For 7 crystals that contain selenium, we calculated the volume per atom, basal-plane phonon-limited resistivity at 300 K and Drude plasma energy with r2SCAN, using the unnamed code, and the results are collected in the table below.

| crystal | volume per atom (Å³) | basal-plane phonon-limited resistivity at 300 K (μΩ cm) | Drude plasma energy (eV) |
|---|---|---|---|
| NiSe (NiAs type) | 15.20 | 39 | 4.993 |
| Sc2SeS (R-3m) | 19.02 | 38 | 3.820 |
| Sc2PSe (R-3m) | 19.61 | 15 | 4.418 |
| Sc2AsSe (R-3m) | 20.51 | 18 | 4.570 |
| NiTeSe (P3m1) | 20.69 | 23 | 4.350 |
| Sc2GeSe (R-3m) | 20.90 | 24 | 2.447 |
| PdTeSe (P3m1) | 22.51 | 25 | 4.700 |

The values of the Drude plasma energy span from 2.447 eV, found for Sc2GeSe, to 4.993 eV, found for NiSe. Within this table, the Drude plasma energy and the basal-plane phonon-limited resistivity at 300 K show no clear relation to each other. Of the entries, 4 crystals contain scandium, and their mean Drude plasma energy is 3.814 eV, whereas the remaining crystals average 4.681 eV.